Maximum zone-centre phonon frequency without LO shift, density and minimum direct gap for a set of crystals of space group I4_1md

We calculate the maximum zone-centre phonon frequency without LO shift, density and minimum direct gap of 7 crystals of space group I4_1md with PBEsol, using the unnamed plane-wave code, and collect the values in the table below.

<table>
<tr><th>crystal</th><th>max. phonon at Γ, no LO shift (cm⁻¹)</th><th>density (g/cm³)</th><th>minimum direct gap (eV)</th></tr>
<tr><td>In2Se3</td><td>242</td><td>4.627</td><td>1.306</td></tr>
<tr><td>In2S3</td><td>344</td><td>3.592</td><td>1.790</td></tr>
<tr><td>WSiO4</td><td>910</td><td>8.131</td><td>0.344</td></tr>
<tr><td>Ga2S3</td><td>395</td><td>3.258</td><td>2.499</td></tr>
<tr><td>GeSnO4</td><td>797</td><td>6.529</td><td>1.057</td></tr>
<tr><td>HfSnO4</td><td>768</td><td>8.079</td><td>2.235</td></tr>
<tr><td>Al2S3</td><td>534</td><td>2.114</td><td>2.998</td></tr>
</table>

WSiO4 has the highest density in the table, 8.131 g/cm³, and Al2S3 has the lowest, 2.114 g/cm³. The density and the minimum direct gap largely run against each other: a higher density usually comes with a smaller minimum direct gap. An exception is HfSnO4: its density of 8.079 g/cm³ is higher than that of In2Se3 (4.627 g/cm³), while its minimum direct gap of 2.235 eV is larger than that of In2Se3 (1.306 eV). The series Al2S3 2.114 g/cm³, Ga2S3 3.258 g/cm³, In2S3 3.592 g/cm³ differs only in one element, taken from successive rows of one group, and the density rises throughout. With 8.131 g/cm³ and 8.079 g/cm³, the density of WSiO4 and HfSnO4 is almost equal, while the minimum direct gap is 0.344 eV for WSiO4 and 2.235 eV for HfSnO4. For the crystals that contain oxygen, 3 in number, the mean density is 7.580 g/cm³, while the remaining crystals average 3.398 g/cm³.